# Calculated density of states near the Fermi level and work function for films that contain aluminium

This record gives calculated density of states near the Fermi level and work function for 8 films that contain aluminium. The calculations were run in GPAW 26.7.0 with PBEsol.

```
crystal         crystal structure                     film  DOS within 0.2 eV of the Fermi level (states/eV per atom)  work function (eV)
Y2Al3As2(001)                   –  14 Å, As at the surface                                                      0.338               3.676
AlCu3(100)                   Pmmn                    4.2 Å                                                      0.426               4.713
AlNi2Si(110)                    –   8 Å, Si at the surface                                                      0.449               5.070
AlPb(100)                    C2/m                    5.3 Å                                                      0.575               3.858
MnAl(110)                  P4/mmm                   11.6 Å                                                      0.684               4.632
Al7Rh2Ru2(001)                  –   9 Å, Ru at the surface                                                      0.688               4.427
V2AlIr(110)                     –   8 Å, Al at the surface                                                      1.034               4.466
Al4Co3(010)                    Cm                    4.1 Å                                                      1.335               4.258
```

The upper end of the density of states near the Fermi level range was 1.335 states/eV per atom, for Al4Co3(010). The lower end was 0.338 states/eV per atom, for Y2Al3As2(001). The work function and the density of states near the Fermi level appeared unrelated for this set.